For each of 14 crystals that contain molybdenum, the volume per atom and density were calculated with r2SCAN, using the unnamed plane-wave code, and are entered in the table.

| crystal | structure | volume per atom (Å³) | density (g/cm³) |
|---|---|---|---|
| NaMoO2 | R-3m | 10.273 | 6.10 |
| BaSrMoO4 | I4mm | 14.770 | 6.18 |
| ZrMoC2 | P3m1 | 13.261 | 6.61 |
| TiMo | R-3m | 16.142 | 7.40 |
| Mo2AlN | P6_3/mmc | 12.714 | 7.60 |
| Mo3SiC2 | P6_3/mmc | 11.959 | 7.87 |
| Nb2CrMo3 | R-3m | 16.276 | 8.94 |
| WMoSi | half-Heusler | 17.633 | 9.66 |
| Nb2V2WMo | C2/m | 16.170 | 9.71 |
| InMo | CsCl type | 17.811 | 9.82 |
| HfMo5CN5 | P3m1 | 10.340 | 9.91 |
| TiWMoC2 | R3m | 11.642 | 10.03 |
| ZrTa2MoSi2 | Fmm2 | 16.352 | 10.24 |
| W6MoN7 | P-6m2 | 10.179 | 15.11 |

The highest density in the table is that of W6MoN7 (15.11 g/cm³), the lowest that of NaMoO2 (6.10 g/cm³). No clear trend links the volume per atom to the density here.

Density follows from mean atomic mass divided by volume per atom. With mass in u and volume in Å³, multiply by 1.6605 for g/cm³. Although NaMoO2 and BaSrMoO4 are close in density, at 6.10 g/cm³ and 6.18 g/cm³, their volumes per atom of 10.273 Å³ and 14.770 Å³ are well apart. Mean density: 11.13 g/cm³ for the 4 crystals that contain tungsten, 8.07 g/cm³ for the rest.